Here are 14 crystals that contain aluminium with their elastic constant C11, mean nearest-neighbour distance, density and elastic constant C33. The values were calculated with PET-OMat-S, using UPET 0.3.1.

| crystal | structure | C11 (GPa) | mean nearest-neighbour distance (Å) | density (g/cm³) | C33 (GPa) |
|---|---|---|---|---|---|
| Al2Cd | CdI2 type | 93.3 | 2.8923 | 4.913 | 73 |
| Al2GaSb3 | I-4m2 | 91.3 | 2.6952 | 4.486 | 74 |
| Al3Bi2As | P3m1 | 82.1 | 2.6336 | 5.292 | 94 |
| Al2Se3 | R-3c | 132.9 | 2.5513 | 4.585 | 132 |
| Zn2AlCu3 | P4/mmm | 126.0 | 2.5591 | 7.412 | 134 |
| AlGaS3 | R3c | 154.1 | 2.4043 | 3.537 | 154 |
| Al2S3 | R-3c | 172.6 | 2.3960 | 2.843 | 172 |
| AlAg | NiAs type | 112.5 | 2.8162 | 6.637 | 175 |
| Al3NiPtRh | P4mm | 216.4 | 2.5666 | 9.011 | 202 |
| AlCo2Ir | P4/mmm | 312.0 | 2.5073 | 11.450 | 249 |
| Al6CoNiCu2 | P3m1 | 216.8 | 2.4311 | 4.741 | 268 |
| AlRh2Ir | P4/mmm | 412.5 | 2.6473 | 12.593 | 292 |
| ThAl4C4 | I4/m | 296.4 | 2.0712 | 5.649 | 361 |
| Al3Ru3W2 | P-6m2 | 313.8 | 2.6874 | 10.632 | 371 |

There is a tendency for a higher elastic constant C33 to go with a higher elastic constant C11. It is a tendency, not a strict rule. An example that does not fit is Al3Bi2As, whose elastic constant C33 of 94 GPa is higher than the 73 GPa of Al2Cd, while its elastic constant C11, at 82.1 GPa, is lower than the 93.3 GPa of Al2Cd. The same kind of exception shows up for AlAg and Al2Se3. Going by elastic constant C33, AlAg is ahead with 175 GPa to 132 GPa, and still its elastic constant C11 of 112.5 GPa is lower than the 132.9 GPa we get for Al2Se3. Al3Ru3W2 has the highest elastic constant C33 in the table, at 371 GPa. The lowest elastic constant C33 belongs to Al2Cd, at 73 GPa.